**Arsenic-doped crystals that contain carbon: density of states near the Fermi level and distance to the site's neighbours**

We calculated the density of states near the Fermi level and distance to the site's neighbours of 10 arsenic-doped crystals that contain carbon with PBEsol. The calculations used GPAW. The table gives the results.

```
crystal	crystal structure	defect	DOS within 0.4 eV of the Fermi level (states/eV per atom)	mean distance to neighbours (Å)
Si4GeC	P3m1	As-doped, −2% biaxial strain in the (0001) plane, cell of 24 atoms	0.186	2.342
Si5C	P-6m2	As-doped, cell of 36 atoms	0.184	2.355
Ge3C2S2	P3	As-doped, cell of 28 atoms	0.074	2.382
SiGe5C2	P3m1	As-doped, cell of 32 atoms	0.176	2.388
Si2Ge3C	P3m1	As-doped, cell of 24 atoms	0.146	2.414
Si3Ge2SnC2	Pmm2	As-doped, +3% biaxial strain in the (001) plane, cell of 32 atoms	0.234	2.462
Si2GeC	R3m	As-doped, cell of 28 atoms	0.219	2.466
Si7C	Amm2	As-doped, cell of 32 atoms	0.123	2.492
Si2Ge3Sn2C	R3m	As-doped, cell of 32 atoms	0.171	2.524
NbWSiC	Pmm2	As-doped, cell of 32 atoms	0.431	2.812
```

The distance to the site's neighbours is largest for As-doped NbWSiC, at 2.812 Å, and smallest for As-doped Si4GeC, at 2.342 Å. We find no clear link between density of states near the Fermi level and distance to the site's neighbours in these crystals. On average, the distance to the site's neighbours is 2.425 Å for the 7 crystals that contain germanium. For the rest, it is 2.553 Å.